Computed volumes per atom of crystals of three elements

Below are calculated volumes per atom for 18 crystals of three elements. The calculations used rev-vdW-DF2 and ran in VASP. No calculation went into the mean atomic mass. The formula determines it.

```
crystal            mean atomic mass (u)  volume per atom (Å³)
Tl2SnTe3 (C2/m)                     152                35.534
Ga2BiBr (R3m)                       107                33.443
InSb3Te6 (Pm)                       125                32.300
CdSnBr4 (C2/m)                       92                31.527
Ge4Te3Se (Pmc2_1)                    94                26.471
TaMoSe4 (Pm)                         99                21.021
TaMoSe4 (Cm)                         99                21.021
PtReSe4 (P2/m)                      116                20.693
Ta2PdS6 (C2/m)                       73                19.301
Zn8SeS7 (Fmm2)                       52                19.001
SiPb7C8 (P3m1)                       98                17.497
InCuAg (I4mm)                        95                17.122
In2PN (P-3m1)                        69                16.997
CaSn2O3 (P4/nmm)                     54                16.910
Si2GeC2 (Imm2)                       31                13.550
RuBiO3 (P4mm)                        72                12.836
FePO3 (C2/m)                         27                11.330
AlB2N3 (P6_3/mmc)                    15                11.288
```

The volume per atom ranges from 11.288 Å³ for AlB2N3 up to 35.534 Å³ for Tl2SnTe3. As a rule, the volume per atom goes up with the mean atomic mass. It is a tendency, not a law. The tendency does not hold for PtReSe4 and CdSnBr4. With 116 u against 92 u, PtReSe4 has the higher mean atomic mass, but with 20.693 Å³ against 31.527 Å³, its volume per atom is smaller. 3 crystals in the table contain tellurium. Their mean volume per atom is 31.435 Å³. For the rest, it is 18.902 Å³.